# Selected crystals of two elements and their calculated densities of states near the Fermi level

Listed below are 13 crystals of two elements together with their densities of states near the Fermi level. These quantities were computed with rev-vdW-DF2, and the calculations were run in VASP 6.6.1. The crystal structures used in these calculations had previously been relaxed with PBEsol. The mean atomic mass follows from the formula of each compound and is included for reference, not as a calculated result.

\begin{tabular}{lrr}
\hline
crystal & DOS within 0.2 eV of the Fermi level (states/eV per atom) & mean atomic mass (u) \\
\hline
Zr2N (Pnnm) & 0.52 & 65 \\
VIr3 (Cu3Au type) & 0.57 & 157 \\
Hf2N (Pnnm) & 0.43 & 124 \\
TiSi (rock salt) & 0.29 & 38 \\
SrSi2 (I4\_1/amd) & 0.29 & 48 \\
Hg2Ge (I4\_1/amd) & 0.45 & 158 \\
HfSi (Pnma) & 0.22 & 103 \\
CrB (I4\_1/amd) & 0.52 & 31 \\
Ti3Bi (P6\_3/mmc) & 1.51 & 88 \\
CuSn4 (Ccce) & 0.43 & 108 \\
Ti2N (rutile) & 0.48 & 37 \\
Hf2Au (I4/mmm) & 0.37 & 185 \\
YSb (rock salt) & 0.15 & 105 \\
\hline
\end{tabular}

No evident connection between the mean atomic mass and the density of states near the Fermi level can be discerned in these data.